Change in volume per atom, distance to the site's neighbours and maximum gap near the Fermi level of point defects in crystals that contain indium

We calculated the change in volume per atom, distance to the site's neighbours and maximum gap near the Fermi level of 12 point defects in crystals that contain indium with PBE+D3(BJ). The calculations used VASP. The table gives the results.

```
crystal      crystal structure                                                             defect  change in volume (%)  mean distance to neighbours (Å)  max. gap near the Fermi level (eV)
Ga2In6Se5S3               P3m1                                                           5.56% Pb                  0.90                             2.75                               0.242
GaInSeS                    R3m                                         Mg-doped, cell of 28 atoms                 -1.06                             2.55                               0.405
In2SeS                   P-6m2                                                             25% Cd                  0.42                             2.55                               0.436
In4Se3S                   P3m1                     25% Pb, +1% biaxial strain in the (0001) plane                 -1.63                             2.93                               0.521
GaInTeSe                   R3m  N-doped, +1% biaxial strain in the (0001) plane, cell of 28 atoms                 -2.46                             1.96                               0.464
In2TeSe                    R3m                 7.14% Zn, −4.5% biaxial strain in the (0001) plane                 -1.43                             2.63                               0.661
GaInS2                  P6_3mc                                                           12.5% Pb                  2.81                             2.75                               0.234
Ga3InS4                   P3m1                                                           16.7% Ge                  1.35                             2.41                               0.345
GaIn3Se3S                 P3m1                   8.33% Sn, −2% biaxial strain in the (0001) plane                  0.05                             2.62                               0.421
GaInSe2                    R3m                                         Si-doped, cell of 28 atoms                 -0.29                             2.44                               0.223
Ga3InSe2S2                P3m1                                         Sb-doped, cell of 32 atoms                  0.61                             2.62                               0.297
AlInO3                     R3m                                                            8.33% N                  0.82                             1.91                               1.647
```

We find no clear link between maximum gap near the Fermi level and distance to the site's neighbours in these crystals. For the 8 crystals that contain sulfur, the distance to the site's neighbours averages 2.65 Å. The remaining crystals average 2.23 Å.